For 11 crystals of three elements, the table shows the minimum direct gaps. These were obtained from SCAN calculations in GPAW. The structures used here come from an earlier relaxation with r2SCAN+rVV10. Unlike the other columns, the mean atomic mass comes from the formula alone.

```
crystal   structure  minimum direct gap (eV)  mean atomic mass (u)
AlB2N3         C2/m                     3.48                    15
GeSnSe2          Pm                     1.02                    87
MgSn5O6        P4mm                     1.63                    59
SnPb3O6          R3                     2.43                    84
GeSnO2         P4mm                     2.10                    56
MgSn5Se6       P4mm                     0.50                    91
Ge2TeSe      Pmc2_1                     0.84                    88
Ge3SnO6          R3                     3.59                    43
Si3SnO6          R3                     2.25                    30
Ge4TeSe3         Pm                     0.92                    82
HgGeS          P3m1                     1.64                   102
```

The minimum direct gap ranges from 0.50 eV for MgSn5Se6 to 3.59 eV for Ge3SnO6. The mean atomic mass and the minimum direct gap tend to move in opposite directions. Where the mean atomic mass is higher, the minimum direct gap is mostly smaller. The tendency fails for HgGeS and Ge4TeSe3. Of the two, HgGeS has the higher mean atomic mass, with 102 u against 82 u. But the minimum direct gap of HgGeS is larger: 1.64 eV against 0.92 eV. The tendency also fails for SnPb3O6 and MgSn5O6. Of the two, SnPb3O6 has the higher mean atomic mass, 84 u against 59 u. Even so, its minimum direct gap of 2.43 eV is larger than the value of 1.63 eV for MgSn5O6. The minimum direct gap averages 0.82 eV over the 4 crystals that contain selenium. Over the rest it averages 2.45 eV.